Crystals that contain tin: minimum direct gap and maximum zone-centre phonon frequency without LO shift

Calculations with r2SCAN, run in the unnamed plane-wave code, supplied the minimum direct gap and maximum zone-centre phonon frequency without LO shift of the 7 crystals that contain tin collected in the table below.

```
crystal   structure  minimum direct gap (eV)  max. phonon at Γ, no LO shift (cm⁻¹)
Hf3SnO8        Immm                     3.41                                   792
ZrSnO4       P2_1/c                     3.33                                   764
WSnO5        Pmc2_1                     2.04                                  1036
GeSn3O8        Cmmm                     1.74                                   788
Sn3N4          P31c                     0.71                                   773
Si3Ge4Sn      P-4m2                     0.49                                   398
SiGeSn2      P2_1/m                     0.21                                   371
```

As a rule, crystals with a higher maximum zone-centre phonon frequency without LO shift here also have a larger minimum direct gap, though the pattern is not without exceptions. GeSn3O8 and ZrSnO4 go against the tendency: GeSn3O8 has the higher maximum zone-centre phonon frequency without LO shift of the two (788 cm⁻¹ against 764 cm⁻¹), while its minimum direct gap is smaller (1.74 eV against 3.33 eV).